## Calculated degree of spin polarisation near the Fermi level and net spin moment per atom of crystals that contain platinum

Calculated degree of spin polarisation near the Fermi level and net spin moment per atom for 12 crystals that contain platinum. Method: LDA (VWN). Code: FLEUR MaX-R8.1. Relaxation was done separately, with PBE. The mean atomic mass column comes from the formula, not from the calculations.

```json
[
  {"crystal": "DyPtBi (half-Heusler)", "mean atomic mass (u)": 189, "degree of spin polarisation (%)": 94.2, "net moment per atom (μB)": 1.61},
  {"crystal": "FePt3 (Cu3Au type)", "mean atomic mass (u)": 160, "degree of spin polarisation (%)": 38.4, "net moment per atom (μB)": 1.06},
  {"crystal": "Co3NiPt4 (Im-3m)", "mean atomic mass (u)": 127, "degree of spin polarisation (%)": 79.0, "net moment per atom (μB)": 0.99},
  {"crystal": "Co2NiPt3 (P-3m1)", "mean atomic mass (u)": 127, "degree of spin polarisation (%)": 62.6, "net moment per atom (μB)": 0.89},
  {"crystal": "FeNiPtRe (Pmmm)", "mean atomic mass (u)": 124, "degree of spin polarisation (%)": 5.4, "net moment per atom (μB)": 0.46},
  {"crystal": "CoCu2Pt (Cmmm)", "mean atomic mass (u)": 95, "degree of spin polarisation (%)": 71.0, "net moment per atom (μB)": 0.50},
  {"crystal": "CoNi2Pt (P2/m)", "mean atomic mass (u)": 93, "degree of spin polarisation (%)": 70.6, "net moment per atom (μB)": 0.84},
  {"crystal": "FeNi2Pt (P2/m)", "mean atomic mass (u)": 92, "degree of spin polarisation (%)": 65.0, "net moment per atom (μB)": 1.11},
  {"crystal": "Co2Cu4PdPt (P4mm)", "mean atomic mass (u)": 84, "degree of spin polarisation (%)": 52.3, "net moment per atom (μB)": 0.48},
  {"crystal": "Ni5Pt (P2/m)", "mean atomic mass (u)": 81, "degree of spin polarisation (%)": 73.0, "net moment per atom (μB)": 0.57},
  {"crystal": "Fe3Ni2Pt (P4/mmm)", "mean atomic mass (u)": 80, "degree of spin polarisation (%)": 51.2, "net moment per atom (μB)": 1.61},
  {"crystal": "Fe5Pt (Cmmm)", "mean atomic mass (u)": 79, "degree of spin polarisation (%)": 38.5, "net moment per atom (μB)": 2.28}
]
```

Net spin moment per atom runs from 0.46 μB for FeNiPtRe up to 2.28 μB for Fe5Pt. No clear link between net spin moment per atom and mean atomic mass in this table.